Data set: gap between filled and empty levels and maximum shift of a host atom of point defects in crystals that contain nitrogen

Tblite 0.8.0 was used with GFN1-xTB to calculate the gap between filled and empty levels and maximum shift of a host atom of the 12 point defects in crystals that contain nitrogen tabulated below.

| crystal | crystal structure | defect | gap between filled and empty levels (eV) | max. shift of a host atom (Å) |
|---|---|---|---|---|
| Si5SnN8 | R-3m | O interstitial, cell of 29 atoms | 1.6 | 0.51 |
| B4PN3 | P-43m | P-on-N antisite, cell of 64 atoms | 4.1 | 0.24 |
| B6PN5 | R3 | P-on-B antisite (site 1 of 4), cell of 48 atoms | 3.6 | 0.35 |
| B3PN2 | Cm | B-on-P antisite (site 2 of 2), cell of 36 atoms | 0.0 | 0.22 |
| B2AsN | P-4m2 | As-on-N antisite, cell of 32 atoms | 1.9 | 0.33 |
| B2PN | Cm | N interstitial, cell of 37 atoms | 0.0 | 0.50 |
| Si5GeN8 | Pm | Ge-on-Si antisite (site 2 of 5), cell of 28 atoms | 4.0 | 0.13 |
| BN | R3m | O interstitial, cell of 51 atoms | 3.7 | 0.23 |
| B5AsP2N2 | Cm | P-on-B antisite (site 3 of 5), cell of 40 atoms | 1.6 | 0.41 |
| B3P2N | Imm2 | P-on-B antisite (next to 2 N), cell of 30 atoms | 1.9 | 0.43 |
| Si2GeN4 | Pm | N vacancy (site 4 of 8), cell of 27 atoms | 0.0 | 0.11 |
| AlB7N8 | Cm | Li interstitial, cell of 49 atoms | 0.0 | 0.21 |

The O interstitial in Si5SnN8 has the largest maximum shift of a host atom of all entries, at 0.51 Å. At the other end is the N vacancy in Si2GeN4, with 0.11 Å. No consistent link between gap between filled and empty levels and maximum shift of a host atom is apparent in these data.